**Band gap and effective electron mass for a set of crystals of three elements**

Below are band gap and effective electron mass for 10 crystals of three elements, as obtained from calculations with PBE+D3(BJ) in VASP 6.6.1. All structures were first relaxed with r2SCAN and then used as input.

| crystal | structure | band gap (eV) | electron mass (mₑ) |
|---|---|---|---|
| Al4Sb3As | R3m | 0.44 | 0.1 |
| In4Te5S | Cm | 0.56 | 0.1 |
| In4Te5O | Cm | 0.66 | 0.1 |
| CsPbBr3 | cubic perovskite | 1.67 | 0.2 |
| GaInS3 | Cc | 1.39 | 0.2 |
| MgGa2O4 | Imma | 2.77 | 0.3 |
| Al2AsP | R3m | 1.38 | 0.3 |
| Al3AsP2 | P3m1 | 1.37 | 0.3 |
| MgSiO3 | P2_1/c | 4.89 | 0.4 |
| Ca3ZnF8 | Pm-3m | 5.14 | 0.6 |

Ca3ZnF8 has the largest band gap, at 5.14 eV. Al4Sb3As has the smallest, at 0.44 eV. Where the band gap is larger, the effective electron mass is usually larger too. CsPbBr3 and Al3AsP2 do not follow this tendency. CsPbBr3 has the larger band gap (1.67 eV against 1.37 eV), but its effective electron mass is smaller (0.2 mₑ against 0.3 mₑ). Separating the 3 crystals that contain indium from the others gives mean band gaps of 0.87 eV and 2.52 eV, respectively.